For 11 crystals that contain aluminium, the density, mean nearest-neighbour distance and formation energy were calculated with PET-OMAD-S in UPET. The results are given in the following table.

```
crystal,structure,density (g/cm³),mean nearest-neighbour distance (Å),formation energy (eV/atom)
Nb6AlSb,Pm-3,8.35,2.64,-0.257
Al5Ir,Pmmm,6.07,2.66,-0.283
AlInAsN,P3m1,5.11,2.21,-0.151
Y2AlGa2N5,I-4m2,5.08,2.02,-1.007
AlGa2In5P8,Pm,4.38,2.43,-0.276
AlGaSeS2,Cm,4.03,2.34,-0.770
Al12W,Im-3,3.94,2.71,-0.062
ScAl2GaB2N6,Cm,3.70,1.71,-1.013
Al2B3N5,R3m,3.39,1.62,-1.093
Al3B3SbN5,Amm2,3.24,1.66,-0.378
Al2BP3,C222_1,2.56,2.12,-0.393
```

Of the crystals in the table, Al12W has the highest formation energy, at −0.062 eV/atom, and Al2B3N5 has the lowest, at −1.093 eV/atom. In general, crystals with a larger mean nearest-neighbour distance also have a higher formation energy, although the relation is not strict. This does not hold for Al5Ir and AlInAsN. The mean nearest-neighbour distance is 2.66 Å for Al5Ir and 2.21 Å for AlInAsN, whereas the formation energy is −0.283 eV/atom for Al5Ir and −0.151 eV/atom for AlInAsN, so that the formation energy of Al5Ir is lower. For the 4 crystals in the table that contain gallium, the mean formation energy amounts to −0.766 eV/atom. The remaining crystals average −0.374 eV/atom.